Crystals of space group P3m1 that contain carbon: minimum optical phonon frequency, formation energy and lattice parameter a

Calculation setup: PET-OMat-S, code UPET 0.3.1. The table gives minimum optical phonon frequency, formation energy and lattice parameter a for 10 crystals of space group P3m1 that contain carbon.

```
crystal     min. optical phonon at Γ (cm⁻¹)  formation energy (eV/atom)  a (Å)
VGeSnC                                48.66                      0.6495   3.51
Si3C                                 158.48                      0.2692   3.39
Si5Sn3C4                              14.47                      0.5259   3.35
Zr2Si3C5                              40.28                     -0.0730   3.29
TiVSnC                                39.85                      0.0932   3.24
ZrSi5C6                               48.91                     -0.1261   3.16
ZrNb3Mo2C3                            45.94                     -0.3958   3.14
Si3Sn3C2                             -28.51                      0.2596   3.13
ZrNb5CN5                              78.51                     -1.0564   3.04
TaW2CN2                               99.21                     -0.4825   2.92
```

- Of all entries, VGeSnC has the largest lattice parameter a, at 3.51 Å. TaW2CN2 has the smallest, at 2.92 Å.
- Lattice parameter a tends to follow formation energy: the entries with a higher formation energy mostly show a larger lattice parameter a.
- Compare Si3Sn3C2 with Zr2Si3C5: formation energy 0.2596 eV/atom against -0.0730 eV/atom, so Si3Sn3C2 has the higher formation energy. Its lattice parameter a, 3.13 Å, is still smaller than the 3.29 Å of Zr2Si3C5.

Negative entries in the phonon table are imaginary frequencies, printed with a minus sign by convention. They mean the structure is not stable in this form.